The table below lists the minimum direct gap, mean nearest-neighbour distance and density of 7 crystals that contain titanium, which we calculate with PBE in GPAW. The column for mean atomic mass comes from the formula alone.

| crystal | structure | mean atomic mass (u) | minimum direct gap (eV) | mean nearest-neighbour distance (Å) | density (g/cm³) |
|---|---|---|---|---|---|
| Ti3NiPt2Ge3 | I-4m2 | 90.0 | 0.783 | 2.5283 | 8.79 |
| SrZrTiSnO6 | F-43m | 44.1 | 2.497 | 2.1602 | 5.51 |
| BaCaTi2O6 | Fm-3m | 36.9 | 1.813 | 2.1459 | 4.92 |
| KScTi2O6 | P4/mmm | 27.6 | 1.859 | 2.0744 | 3.96 |
| Ca2TiSnO6 | Pmm2 | 34.3 | 3.233 | 2.0265 | 4.38 |
| Hf2TiGeO8 | P-4m2 | 50.5 | 1.202 | 1.9785 | 7.73 |
| Zr2TiSiO8 | I-4 | 32.2 | 3.391 | 1.8334 | 5.09 |

The table shows a tendency for mean atomic mass and density to rise together. The tendency does not hold for BaCaTi2O6 and Zr2TiSiO8. With 36.9 u against 32.2 u, BaCaTi2O6 has the higher mean atomic mass, yet its density (4.92 g/cm³) is lower than that of Zr2TiSiO8 (5.09 g/cm³). Although BaCaTi2O6 has the heavier atoms, it has the lower density. Its volume per atom of 12.45 Å³, against 10.51 Å³ for Zr2TiSiO8, more than makes up for the extra mass. For density, the values run between 3.96 g/cm³ for KScTi2O6 and 8.79 g/cm³ for Ti3NiPt2Ge3. Expect slightly too large volumes from PBE, and therefore slightly too low densities.